### A table of net spin moments per atom for crystals that contain cadmium

For 18 crystals that contain cadmium we list here the net spin moments per atom, which were obtained from calculations with PBE, carried out in CP2K. It should be said that the structures were not relaxed in these calculations but had been relaxed beforehand with PBEsol. The mean atomic mass in the table is not a result of the calculations but follows directly from the chemical formula.

| crystal | net moment per atom (μB) | mean atomic mass (u) |
|---|---|---|
| CdFe2Co4Si (R-3m) | 1.263 | 61.0 |
| CdCoTeSe (Cm) | 0.001 | 94.5 |
| Mn2ZnCdTe4 (Cm) | 1.250 | 99.8 |
| CdCuO2 (Pmc2_1) | 0.251 | 52.0 |
| MnCd2S3 (I-4m2) | 0.000 | 62.7 |
| MnCd2S3 (Imm2) | 0.833 | 62.7 |
| CdCo2O3 (P6_3mc) | 0.999 | 46.4 |
| Mn3Al5CdCu3 (P4mm) | 0.585 | 50.2 |
| MnCd3As2I2 (P3m1) | 0.622 | 99.5 |
| CdCoF4 (Cmmm) | 0.500 | 41.2 |
| MnCdTe2 (Pmmm) | 0.000 | 105.6 |
| CdCoO2 (Pmc2_1) | 0.768 | 50.8 |
| Cd3CuSn2O8 (Pm) | 0.071 | 54.7 |
| Mn2Cd3Te5 (R-3m) | 0.927 | 108.5 |
| CdNi2O4 (I4_1/a) | 0.285 | 42.0 |
| MnCdBi2 (P4/nmm) | 0.884 | 146.3 |
| CrCdTe2 (R3m) | 1.000 | 104.9 |
| CrCdTeS (P3m1) | 0.905 | 81.0 |

No clear connection between the net spin moment per atom and the mean atomic mass can be made out in this table. CdCo2O3, with a net spin moment per atom of 0.999 μB, and CrCdTe2, with 1.000 μB, are hardly to be told apart by this measure, but their mean atomic masses, 46.4 u and 104.9 u, are clearly different.